Calculated minimum direct gap, ionisation energy and electron affinity of films with (11-20) faces

This entry collects 15 films with (11-20) faces. For each one, the minimum direct gap, ionisation energy and electron affinity were calculated with HSE06@PBE, and the runs were done in GPAW. Be aware that the structures were not relaxed with the same method. The relaxation was done earlier with PBEsol.

| crystal | crystal structure | film | minimum direct gap (eV) | ionisation energy (eV) | electron affinity (eV) |
|---|---|---|---|---|---|
| HfSiC2(11-20) | P3m1 | 8.2 Å | 1.2 | 4.0 | 2.87 |
| Tl3AsSe3(11-20) | R3m | 4.9 Å | 2.4 | 4.9 | 2.56 |
| Si3Ge(11-20) | R3m | 5.8 Å, H-capped | 2.1 | 5.2 | 3.02 |
| GaAlAs2(11-20) | R3m | 10.0 Å | 1.8 | 5.5 | 4.14 |
| Al2GaAs3(11-20) | P3m1 | 10.0 Å | 1.7 | 5.6 | 4.24 |
| AlBN2(11-20) | R3m | 4.3 Å | 2.4 | 5.7 | 3.30 |
| Al2BAs3(11-20) | P3m1 | 3.8 Å | 2.3 | 5.9 | 3.60 |
| AlInP2(11-20) | P3m1 | 10.0 Å | 2.5 | 5.9 | 3.73 |
| Cd2PI(11-20) | R3m | 6.5 Å | 2.4 | 5.9 | 3.52 |
| Zn2TeS(11-20) | R3m | 6.1 Å | 2.7 | 6.1 | 3.49 |
| AlP(11-20) | wurtzite | 5.8 Å | 2.3 | 6.3 | 4.23 |
| ZnCdSe2(11-20) | P3m1 | 8.3 Å | 2.7 | 6.4 | 3.78 |
| ZnGaPS(11-20) | R3m | 3.8 Å | 3.5 | 6.5 | 3.01 |
| AlGaIn2O6(11-20) | R-3 | 5.3 Å | 3.1 | 7.6 | 4.53 |
| BeO(11-20) | wurtzite | 5.4 Å | 7.5 | 8.7 | 1.17 |

The highest ionisation energy in the table belongs to BeO(11-20), at 8.7 eV. At the other end, HfSiC2(11-20) has the lowest ionisation energy, at 4.0 eV. Looking down the table, you will see that a larger minimum direct gap mostly comes with a higher ionisation energy, although not in every case. Compare Al2GaAs3(11-20) with Tl3AsSe3(11-20). The ionisation energy is 5.6 eV for Al2GaAs3(11-20) and 4.9 eV for Tl3AsSe3(11-20), so Al2GaAs3(11-20) has the higher ionisation energy. Even so, its minimum direct gap is smaller: 1.7 eV against 2.4 eV. Likewise, AlP(11-20) has a higher ionisation energy than AlInP2(11-20) (6.3 eV and 5.9 eV), while its minimum direct gap of 2.3 eV is smaller than the 2.5 eV found for AlInP2(11-20).